# Crystals of space group R3m: computed volumes per atom

We look at 9 crystals of space group R3m in this table. The volumes per atom were calculated with PBE+D3(BJ), using VASP 6.6.1. No calculation is behind the mean atomic mass. You can read it off the formula.

```
crystal	mean atomic mass (u)	volume per atom (Å³)
ZnSiO3	28	10.56
ZnGeO3	37	11.87
ZnSnO3	46	12.09
InBBiAs	102	21.89
ZnGePbS4	68	23.01
LiInPI	70	24.13
AlSbTeSe2	87	25.33
Sb3AsSe3	97	28.72
In4TeSe2S	97	29.92
```

In4TeSe2S has the largest volume per atom in the table, at 29.92 Å³. ZnSiO3 has the smallest volume per atom, at 10.56 Å³. In most cases a larger volume per atom goes with a higher mean atomic mass. AlSbTeSe2 and InBBiAs break the pattern. AlSbTeSe2 has the larger volume per atom, at 25.33 Å³ against 21.89 Å³. Its mean atomic mass, 87 u, is lower than the 102 u of InBBiAs. Here is a group series: ZnSiO3 10.56 Å³, ZnGeO3 11.87 Å³, ZnSnO3 12.09 Å³. Only one element is swapped, each time for the next one down. The volume per atom increases at each step.